# Results for crystals of space group R3m that contain carbon, lattice parameter c and mean nearest-neighbour distance

For 6 crystals of space group R3m that contain carbon, I calculated lattice parameter c and mean nearest-neighbour distance with r2SCAN in the unnamed code, and the table collects them.

| crystal | c (Å) | mean nearest-neighbour distance (Å) |
|---|---|---|
| Si3C | 17.622 | 2.0228 |
| NbSiC2 | 16.625 | 1.9600 |
| WSiC2 | 16.754 | 1.9301 |
| MoSiC2 | 16.676 | 1.9286 |
| VSiC2 | 15.788 | 1.9050 |
| CuCSN | 16.376 | 1.4686 |

Si3C has the largest mean nearest-neighbour distance here (2.0228 Å), and CuCSN the smallest (1.4686 Å). Crystals with a larger mean nearest-neighbour distance mostly have a larger lattice parameter c as well, though not in every case. Not every crystal follows the trend. For NbSiC2 the mean nearest-neighbour distance is 1.9600 Å, larger than the 1.9301 Å of WSiC2, and still its lattice parameter c (16.625 Å) is smaller than that of WSiC2 (16.754 Å).